# Calculated effective hole mass and band gap for crystals of four elements

The values of effective hole mass and band gap shown here for 11 crystals of four elements come from LDA calculations carried out in SIESTA 5.4.2. For the structures, we used geometries relaxed with HSE06. The column for mean atomic mass is derived from the formula alone and is not a calculated result.

```json
[
  {"crystal": "RbGaSbH", "structure": "P3m1", "hole mass (mₑ)": 0.1, "mean atomic mass (u)": 69.49, "band gap (eV)": 0.5},
  {"crystal": "AlGaCu2Se4", "structure": "I-4", "hole mass (mₑ)": 0.2, "mean atomic mass (u)": 67.46, "band gap (eV)": 0.6},
  {"crystal": "AlGaAg2Se4", "structure": "I-4", "hole mass (mₑ)": 0.3, "mean atomic mass (u)": 78.54, "band gap (eV)": 0.7},
  {"crystal": "Cu4SiGeS6", "structure": "P1", "hole mass (mₑ)": 0.5, "mean atomic mass (u)": 45.60, "band gap (eV)": 0.8},
  {"crystal": "NbAg3Te3Se", "structure": "Ima2", "hole mass (mₑ)": 0.5, "mean atomic mass (u)": 109.79, "band gap (eV)": 1.1},
  {"crystal": "CuAgSb2S4", "structure": "Pmn2_1", "hole mass (mₑ)": 0.9, "mean atomic mass (u)": 67.90, "band gap (eV)": 0.8},
  {"crystal": "AlHgNO", "structure": "Pmma", "hole mass (mₑ)": 1.2, "mean atomic mass (u)": 64.39, "band gap (eV)": 2.2},
  {"crystal": "MgAlNO", "structure": "Pmc2_1", "hole mass (mₑ)": 1.4, "mean atomic mass (u)": 20.32, "band gap (eV)": 2.9},
  {"crystal": "CuAg3Sb4S8", "structure": "Pm", "hole mass (mₑ)": 1.6, "mean atomic mass (u)": 70.67, "band gap (eV)": 0.9},
  {"crystal": "Y2Cu3BiO6", "structure": "C2/m", "hole mass (mₑ)": 1.8, "mean atomic mass (u)": 56.12, "band gap (eV)": 2.4},
  {"crystal": "ScHfTaO6", "structure": "P4_2nm", "hole mass (mₑ)": 2.0, "mean atomic mass (u)": 55.60, "band gap (eV)": 3.3}
]
```

The band gap ranges from 0.5 eV for RbGaSbH up to 3.3 eV for ScHfTaO6. On the whole, crystals with a larger effective hole mass also have a larger band gap, though the trend is not strict. This does not hold for CuAg3Sb4S8 and AlHgNO. The effective hole mass of CuAg3Sb4S8 is larger (1.6 mₑ against 1.2 mₑ), but its band gap of 0.9 eV is smaller than the 2.2 eV of AlHgNO. Of the crystals in the table, 4 contain oxygen. Their mean band gap is 2.7 eV, while that of the others is 0.8 eV.

Calculations with LDA generally underestimate band gaps compared with measurement.